The table lists net spin moment per atom and density of states near the Fermi level for 7 crystals that contain molybdenum, calculated with WC in GPAW. Prior to these calculations, all structures had been relaxed with PBEsol. Mean atomic masses are derived from the formulas, not from the calculations.

| crystal | net moment per atom (μB) | DOS within 0.2 eV of the Fermi level (states/eV per atom) | mean atomic mass (u) |
|---|---|---|---|
| MoTeO4 (Cmmm) | 0.330 | 0.30 | 47.92 |
| MnMoP2 (P-3m1) | 0.344 | 0.47 | 53.21 |
| CrMoN2 (R-3m) | 0.654 | 0.63 | 43.99 |
| CrMoN2 (P4/mmm) | 0.460 | 0.74 | 43.99 |
| FeMoSn (P6_3/mmc) | 0.000 | 0.87 | 90.17 |
| CoPtMo6 (Pm-3) | 0.174 | 1.17 | 103.71 |
| CoAgMo6 (Pm-3) | 0.113 | 1.18 | 92.81 |

A higher mean atomic mass mostly goes with a higher density of states near the Fermi level in this table. The tendency does not hold for MnMoP2 compared with CrMoN2 (P4/mmm). With mean atomic mass values of 53.21 u and 43.99 u, their densities of states near the Fermi level are 0.47 states/eV per atom and 0.74 states/eV per atom, so the density of states near the Fermi level of MnMoP2 is lower.